Results for crystals that contain antimony: longitudinal speed of sound and elastic constant C33

In the table, calculated values of the longitudinal speed of sound and elastic constant C33 are given for 11 crystals that contain antimony. The calculations were performed with VASP at the PBEsol level.

```
crystal             longitudinal speed of sound (km/s)  C33 (GPa)
RbMgSb (P4/nmm)                                    3.3       31.6
BaSr2CaSb2O (I4mm)                                 3.8       51.2
AlIn3Sb4 (I-42m)                                   3.7       65.1
In4SbAs2P (P-42m)                                  4.0       75.5
AlGa4Sb5 (I-4m2)                                   4.2       81.0
AlIn5Sb3As3 (P3m1)                                 3.9       94.7
In6Sb2AsP3 (P3m1)                                  4.0      102.4
AlIn2SbP2 (P-3m1)                                  4.4      109.9
Ga4InSbAs4 (R3m)                                   4.4      123.2
Li2TaSbO6 (R-3)                                    6.7      287.8
ScSbO4 (I4_1/amd)                                  6.3      304.1
```

Where the elastic constant C33 is higher, the longitudinal speed of sound is mostly higher too. Not every pair fits. For AlIn5Sb3As3 the elastic constant C33 is 94.7 GPa and the longitudinal speed of sound is 3.9 km/s. For In4SbAs2P they are 75.5 GPa and 4.0 km/s. The longitudinal speed of sound of AlIn5Sb3As3 is lower, although its elastic constant C33 is higher. The extremes of the elastic constant C33 are given by ScSbO4 with 304.1 GPa at the upper end and by RbMgSb with 31.6 GPa at the lower end.